In the table, 8 point defects in crystals that contain germanium appear with their outward shift of the neighbours and maximum shift of a host atom. Each value was calculated with PBE in GPAW 26.7.0.

```
crystal     crystal structure                                                       defect  mean outward shift of neighbours (Å)  max. shift of a host atom (Å)
Li2Be2GeS                P4mm                                 Ge vacancy, cell of 23 atoms                                -0.178                          0.187
Si2GeSn                  P3m1  Ge-on-Si antisite (next to 1 Ge and 3 Si), cell of 36 atoms                                 0.051                          0.051
W3Si4Ge2                 Fmm2   Ge-on-Si antisite (next to 5 Si and 5 W), cell of 27 atoms                                 0.024                          0.033
Si3Ge                    P3m1            Ge-on-Si antisite (site 6 of 9), cell of 36 atoms                                 0.044                          0.049
Na2Al2SiGe               P4mm                          Na-on-Ge antisite, cell of 24 atoms                                -0.011                          0.352
Si3Ge2Sn                 Imm2                          Si-on-Sn antisite, cell of 30 atoms                                -0.175                          0.177
SiGe                       Cm                   Si vacancy (site 5 of 5), cell of 29 atoms                                -0.192                          0.282
SiGe4SnN8                C2/m            Si-on-Ge antisite (6-fold site), cell of 28 atoms                                -0.069                          0.076
```

When the crystals were compared by maximum shift of a host atom and by outward shift of the neighbours, a larger maximum shift of a host atom was mostly matched by a smaller outward shift of the neighbours. Comparing the Ge-on-Si antisite in Si2GeSn with the Ge-on-Si antisite in W3Si4Ge2 gave a counterexample. The maximum shift of a host atom of the Ge-on-Si antisite in Si2GeSn, 0.051 Å, was larger than that of the Ge-on-Si antisite in W3Si4Ge2, 0.033 Å, whereas its outward shift of the neighbours, 0.051 Å, was larger than the 0.024 Å found for the Ge-on-Si antisite in W3Si4Ge2. Another departure appeared when the Na-on-Ge antisite in Na2Al2SiGe was compared with the Ge vacancy in Li2Be2GeS. Although the Na-on-Ge antisite in Na2Al2SiGe had a larger maximum shift of a host atom (0.352 Å versus 0.187 Å), the outward shift of the neighbours we obtained for it, -0.011 Å, was larger than that of the Ge vacancy in Li2Be2GeS, which was -0.178 Å. Reading down the column, we found the largest outward shift of the neighbours for the Ge-on-Si antisite in Si2GeSn (0.051 Å) and the smallest outward shift of the neighbours for the Si vacancy in SiGe (-0.192 Å).